All values in the table come from PET-OMAD-S+D3(BJ) calculations in UPET 0.3.1, and they cover the volume per atom, maximum zone-centre phonon frequency without LO shift and minimum optical phonon frequency of 8 crystals that contain copper.

```
crystal     structure  volume per atom (Å³)  max. phonon at Γ, no LO shift (cm⁻¹)  min. optical phonon at Γ (cm⁻¹)
CdCu2SiTe4      I-42m                  26.4                                   364                             35.5
AlInCu2O4       P-3m1                  11.5                                   760                             39.4
InCd2CuSe4      I-42m                  25.2                                   212                             42.1
Cu2ZnSnSe4        I-4                  21.9                                   232                             53.5
Al2Cu2SeS3         C2                  18.2                                   447                             61.5
Ga2Cu2SeS3         C2                  18.4                                   360                             64.0
InCuW2O8           P2                  11.3                                   851                             85.9
LiCuO2           C2/m                   8.8                                   649                            178.1
```

On the whole, the minimum optical phonon frequency falls as the volume per atom rises in this table. Cu2ZnSnSe4 doesn't follow this. Its volume per atom is larger than that of AlInCu2O4 (21.9 Å³ against 11.5 Å³), yet its minimum optical phonon frequency, 53.5 cm⁻¹, is higher than the 39.4 cm⁻¹ of AlInCu2O4.

The highest minimum optical phonon frequency belongs to LiCuO2 (178.1 cm⁻¹), while CdCu2SiTe4 has the lowest (35.5 cm⁻¹). The 3 crystals that contain oxygen have a mean minimum optical phonon frequency of 101.1 cm⁻¹, and the others one of 51.3 cm⁻¹.

Keep in mind that some of these crystals exist only on paper, and the calculations say nothing about whether each one can be made.